We look at 16 crystals that contain hafnium. Their density of states near the Fermi level, density and mean nearest-neighbour distance were calculated with RPBE. The code was SIESTA. Note on the mass column: it is taken from the formula, not from the calculations.

| crystal | DOS within 0.2 eV of the Fermi level (states/eV per atom) | density (g/cm³) | mean nearest-neighbour distance (Å) | mean atomic mass (u) |
|---|---|---|---|---|
| HfNbO4 (P-4m2) | 0.675 | 8.165 | 2.06 | 55.9 |
| HfTiSi4 (F222) | 0.348 | 6.041 | 2.61 | 56.4 |
| HfTi3N2 (Amm2) | 0.503 | 7.168 | 2.13 | 58.4 |
| ZrHfCo4Si4 (Cmmm) | 0.565 | 7.471 | 2.39 | 61.8 |
| Zr3HfC4 (C2/m) | 0.147 | 7.905 | 2.35 | 62.5 |
| HfNi2Si2 (I4/mmm) | 0.541 | 8.402 | 2.41 | 70.4 |
| HfWO4 (Cmmm) | 0.794 | 9.489 | 2.06 | 71.1 |
| Cs2BaHfS4 (P-3m1) | 0.897 | 4.529 | 3.01 | 88.7 |
| ZrHfAsC (P3m1) | 0.680 | 8.871 | 2.46 | 89.2 |
| ZrHfSiGe (Pm) | 0.221 | 8.291 | 2.67 | 92.6 |
| ZrHfWC (P-6m2) | 0.897 | 11.490 | 2.43 | 116.4 |
| LiHf2 (I4/mmm) | 0.573 | 9.352 | 3.06 | 121.3 |
| HfMo2 (cubic Laves) | 0.537 | 11.109 | 2.85 | 123.5 |
| Hf2Cu (I4/mmm) | 0.504 | 12.036 | 2.88 | 140.2 |
| HfW2 (cubic Laves) | 0.405 | 16.093 | 2.87 | 182.1 |
| Hf2Au (I4/mmm) | 0.357 | 14.580 | 3.01 | 184.7 |

Knowing the mean nearest-neighbour distance of a crystal here does not help to guess its density of states near the Fermi level. HfNi2Si2 and ZrHfWC have nearly the same mean nearest-neighbour distance: 2.41 Å and 2.43 Å. Their density of states near the Fermi level differs clearly: 0.541 states/eV per atom against 0.897 states/eV per atom.